Crystals of space group Cm: formation energy and volume per atom

The table lists 7 crystals of space group Cm with their formation energy and volume per atom. We calculate all values with PBEsol in GPAW.

| crystal | formation energy (eV/atom) | volume per atom (Å³) |
|---|---|---|
| Na4Li2ZnGa2 | -0.007 | 23.301 |
| KLiAg6Se4 | -0.326 | 22.446 |
| Ge2SeS | -0.275 | 20.467 |
| Hf3Ta5C5 | -0.712 | 13.537 |
| Co2NiRuSi8 | -0.487 | 13.232 |
| Ta3W3C5 | -0.306 | 11.326 |
| TiSiGeN4 | -0.791 | 9.726 |

TiSiGeN4 shows the smallest volume per atom, 9.726 Å³. Na4Li2ZnGa2 shows the largest, 23.301 Å³. Crystals with a larger volume per atom mostly have a higher formation energy as well. An exception is Hf3Ta5C5 against Ta3W3C5: Hf3Ta5C5 has the larger volume per atom of the two (13.537 Å³ against 11.326 Å³), yet its formation energy of -0.712 eV/atom is lower than that of Ta3W3C5 (-0.306 eV/atom).